# Crystals that contain fluorine and their calculated volume per atom and density

Calculated values of the volume per atom and density for 12 crystals that contain fluorine are summarized below. The calculations used PET-OMat-S+D3(BJ) as implemented in UPET. The mean atomic mass is given for reference and follows from the formula, not from the calculations.

```
crystal     structure  volume per atom (Å³)  density (g/cm³)  mean atomic mass (u)
ZnHgF4       I4_1/amd                 12.71              7.4                 56.99
SnF4             C2/c                 12.23              5.3                 38.94
SbOF             Pnma                 16.47              5.3                 52.25
BaClF          P4/nmm                 23.60              4.5                 63.93
CsAlF4         P4/mmm                 15.32              4.3                 39.31
Cs2TiF6         P-3m1                 18.84              4.2                 47.52
CsLiCoF4       P4/mmm                 16.50              3.9                 39.25
K4MgNi3F12      Im-3m                 13.12              3.7                 29.24
K2MgSnF6         C2/m                 15.67              3.6                 33.52
AlOF             Pmmn                 10.17              3.4                 20.66
K4Mg3NiF12      Im-3m                 13.00              3.3                 25.80
LiF         rock salt                  7.94              2.7                 12.97
```

Crystals with a higher mean atomic mass tend to have a larger volume per atom as well, although the trend is not strict. Compared with CsLiCoF4, ZnHgF4 has a higher mean atomic mass (56.99 u versus 39.25 u) but a volume per atom that is smaller (12.71 Å³ versus 16.50 Å³), contrary to the general tendency. The volume per atom ranges from 7.94 Å³ for LiF to 23.60 Å³ for BaClF.